GPAW was used with PBEsol to calculate the change in volume per atom, maximum gap near the Fermi level and distance to the site's neighbours of the 9 point defects in crystals that contain sulfur tabulated below.

| crystal | crystal structure | defect | change in volume (%) | max. gap near the Fermi level (eV) | mean distance to neighbours (Å) |
|---|---|---|---|---|---|
| CoAsS | P2_13 | 12.5% P | 0.17 | 0.7 | 2.262 |
| GaCuS2 | I-42d | Al-doped, cell of 32 atoms | −0.25 | 0.8 | 2.277 |
| Cd3SeS2 | Cmc2_1 | 16.7% Al | −0.75 | 1.0 | 2.364 |
| Zn3Cd2S5 | R3m | B-doped, cell of 30 atoms | −1.81 | 1.0 | 1.995 |
| Zn8Se3S5 | P3m1 | 6.67% P | 0.05 | 1.3 | 2.296 |
| SrAgSF | P4/nmm | Bi-doped, cell of 32 atoms | 0.31 | 1.4 | 2.686 |
| TaCu3S4 | P-43m | 25% As | 0.90 | 1.5 | 2.450 |
| ZnS | zinc blende | Se-doped, cell of 32 atoms | 0.92 | 2.0 | 2.413 |
| SrCa4S5 | R-3m | Cl-doped, cell of 30 atoms | −0.28 | 2.2 | 2.942 |

The largest maximum gap near the Fermi level in the table belongs to Cl-doped SrCa4S5 (2.2 eV), and the smallest to CoAsS with 12.5% P (0.7 eV). On the whole, distance to the site's neighbours and maximum gap near the Fermi level rise together: where the distance to the site's neighbours is larger, the maximum gap near the Fermi level tends to be larger as well. Bi-doped SrAgSF and Se-doped ZnS go against this tendency. The distance to the site's neighbours of Bi-doped SrAgSF is larger (2.686 Å compared with 2.413 Å), but its maximum gap near the Fermi level, at 1.4 eV, is smaller than the 2.0 eV of Se-doped ZnS.